Table of band gap on the k-point mesh and net spin moment per atom, crystals that contain oxygen

For 12 crystals that contain oxygen, the band gap on the k-point mesh and net spin moment per atom were calculated with r2SCAN in VASP 6.6.1. The values are given below. Prior to these calculations, all structures had been relaxed with PBE+U. Zero stands for any gap under 0.1 eV. The mean atomic mass requires no calculation beyond the formula.

| crystal | structure | gap on the k-point mesh (eV) | mean atomic mass (u) | net moment per atom (μB) |
|---|---|---|---|---|
| Mn2NiCu3O6 | C2/m | 0.0 | 37.93 | 0.8 |
| Na4CoSbO5 | Cmcm | 0.0 | 32.06 | 0.4 |
| FeAgPO4 | P2_1/c | 0.5 | 36.95 | 0.0 |
| ScCo2BiO6 | R3 | 0.0 | 46.78 | 0.0 |
| Sr3CrFeO6 | R-3c | 1.4 | 42.43 | 0.2 |
| Mg2Zn2FeO5 | C2/m | 0.0 | 31.52 | 0.0 |
| Na2CoGe2O6 | Fdd2 | 1.3 | 31.47 | 0.3 |
| Fe2Co2Bi2O9 | P2_1/c | 0.6 | 52.77 | 0.0 |
| Ba4La2Co6O13 | Fmmm | 1.0 | 55.55 | 0.0 |
| Ca4ZrMn3O12 | Amm2 | 0.0 | 30.42 | 0.1 |
| TlFeSi3O8 | P-1 | 2.6 | 36.34 | 0.0 |
| VAgTe3O12 | P2 | 0.2 | 43.15 | 0.0 |

The band gap on the k-point mesh does not follow the mean atomic mass in any clear way here. A clear difference in the band gap on the k-point mesh (0.5 eV against 2.6 eV) is found between FeAgPO4 and TlFeSi3O8, despite almost equal mean atomic masses (36.95 u against 36.34 u).